### Calculated density of states near the Fermi level, defect formation energy and maximum shift of a host atom of point defects in crystals that contain ruthenium

The density of states near the Fermi level, defect formation energy and maximum shift of a host atom of 8 point defects in crystals that contain ruthenium are listed in the table below. All values were calculated at the PBEsol level with VASP.

| crystal | crystal structure | defect | DOS within 0.4 eV of the Fermi level (states/eV per atom) | defect formation energy (eV) | max. shift of a host atom (Å) |
|---|---|---|---|---|---|
| IrRu5 | R32 | Ir vacancy, cell of 23 atoms | 0.908 | 3.3 | 0.048 |
| PtRuO4 | Cmmm | O vacancy (next to 1 Pt and 2 Ru), cell of 23 atoms | 0.523 | 2.9 | 0.259 |
| YRu2Si2 | I4/mmm | Ru vacancy, cell of 24 atoms | 0.557 | 2.5 | 0.144 |
| Al4CoNiRu2 | R-3m | Co-on-Al antisite (14-fold site), cell of 32 atoms | 0.425 | 2.3 | 0.029 |
| TaCo2Ru | P4/mmm | Ru-on-Ta antisite, cell of 32 atoms | 1.087 | 1.8 | 0.062 |
| ZnRu2Ge | P4/mmm | Zn-on-Ge antisite, cell of 32 atoms | 0.938 | 0.9 | 0.051 |
| BaNiRuAs2 | I-4m2 | Ru vacancy, cell of 24 atoms | 0.663 | 0.5 | 0.245 |
| Al6CoRu3 | P3m1 | Co interstitial, cell of 31 atoms | 0.551 | -1.8 | 0.037 |

The lowest defect formation energy is obtained for the Co interstitial in Al6CoRu3, with -1.8 eV, and the highest for the Ir vacancy in IrRu5, with 3.3 eV. When the defect formation energy is compared with the maximum shift of a host atom, no clear pattern emerges. Only neutral defects are treated here. Their energies are referenced to the pure elements, with which atoms are exchanged.